Young's modulus and minimum optical phonon frequency of crystals that contain titanium

The table lists Young's modulus and minimum optical phonon frequency for 14 crystals that contain titanium. All values were calculated with MACE-MPA-0 in MACE 0.3.16.

```
crystal            Young's modulus (GPa)  min. optical phonon at Γ (cm⁻¹)
TiSiN2O (Cc)                          85                            102.2
TiCoMo (Ima2)                        144                             91.2
TiPbTeO2 (P4/mmm)                     80                           -465.1
Ti3NO3 (R-3m)                        135                            -63.1
TiMoB4 (Pmmm)                        553                            206.1
Ti2Mo5 (C2/m)                        215                            132.6
LaYTi2O6 (P4/mmm)                    207                           -125.9
TiNi2MoSi4 (P2/m)                    158                             97.6
TiMo3CN (Imm2)                       211                            100.6
TiCrN2 (P6_3/mmc)                    266                            111.8
TiTaAl9W (Fmm2)                      248                             81.5
Ba2TiRuO6 (Fm-3m)                    219                            124.5
Ti5Al6Rh (P4/mmm)                    181                             66.1
Ti3NbN4 (Pmmm)                       361                            119.7
```

The highest minimum optical phonon frequency is that of TiMoB4, at 206.1 cm⁻¹. The lowest minimum optical phonon frequency is that of TiPbTeO2, at -465.1 cm⁻¹. A higher minimum optical phonon frequency mostly goes with a higher Young's modulus in this table. An example that breaks the trend is TiSiN2O, whose minimum optical phonon frequency of 102.2 cm⁻¹ is higher than the -125.9 cm⁻¹ of LaYTi2O6, but whose Young's modulus of 85 GPa is lower than the 207 GPa of LaYTi2O6. Crystals that contain oxygen number 5. On average their minimum optical phonon frequency is -85.5 cm⁻¹. For the remaining crystals it is 111.9 cm⁻¹. Some frequencies below may be negative. These are imaginary frequencies, and they mean the structure is not stable in this form.